Computed volume per atom, basal-plane Drude plasma energy and density for crystals of two elements

I've put the volume per atom, basal-plane Drude plasma energy and density of 8 crystals of two elements into the table below. The figures come from LAK calculations run in VASP 6.6.1.

```
crystal         volume per atom (Å³)  basal-plane Drude plasma energy (eV)  density (g/cm³)
LiBi (P4/mmm)                 25.648                                  9.41              7.0
TiAl (P4/mmm)                 16.447                                  5.14              3.8
LiAs (P4/mmm)                 16.382                                 10.90              4.1
PtRu (WC type)                15.059                                  6.54             16.3
IrRu (WC type)                14.331                                  8.04             17.0
MoC (WC type)                 10.590                                  4.12              8.5
WC (WC type)                  10.524                                  2.63             15.5
TiH2 (I4/mmm)                  7.286                                  3.15              3.8
```

LiAs has the highest basal-plane Drude plasma energy in the table, at 10.90 eV, and WC the lowest, at 2.63 eV. There is a general tendency for the basal-plane Drude plasma energy to be higher where the volume per atom is larger. TiAl goes against this: its volume per atom is larger than that of IrRu (16.447 Å³ against 14.331 Å³), yet its basal-plane Drude plasma energy is lower (5.14 eV against 8.04 eV). The volume per atom hardly differs between TiAl (16.447 Å³) and LiAs (16.382 Å³), whereas the basal-plane Drude plasma energy does: 5.14 eV for TiAl, 10.90 eV for LiAs.